# Mean nearest-neighbour distance, elastic constant C11 and elastic constant C12 for a set of crystals of the Cu3Au type

This table covers 11 crystals of the Cu3Au type. The columns give mean nearest-neighbour distance, elastic constant C11 and elastic constant C12, calculated with r2SCAN using VASP 6.6.1.

```
crystal  mean nearest-neighbour distance (Å)  C11 (GPa)  C12 (GPa)
LaIn3                                 3.3674         93       36.4
LaGe3                                 3.1392        117       50.1
TaHg3                                 3.0443        165      105.1
Cd3Mo                                 2.9810        166       90.7
Cd3Ni                                 2.9207        113       83.0
Ti3Hg                                 2.9157        182       96.7
ThRh3                                 2.9036        277      138.4
TaIr3                                 2.7612        576      239.4
Fe3Pt                                 2.6467        142      211.9
AlFe3                                 2.5741        173      170.2
Ni3Ru                                 2.5172        333      212.6
```

The largest mean nearest-neighbour distance belongs to LaIn3. The smallest belongs to Ni3Ru. The mean nearest-neighbour distance and the elastic constant C12 tend to move in opposite directions. The tendency does not hold for TaHg3 and Cd3Ni. TaHg3 has a larger mean nearest-neighbour distance (3.0443 Å vs. 2.9207 Å). Its elastic constant C12 is nonetheless higher (105.1 GPa vs. 83.0 GPa).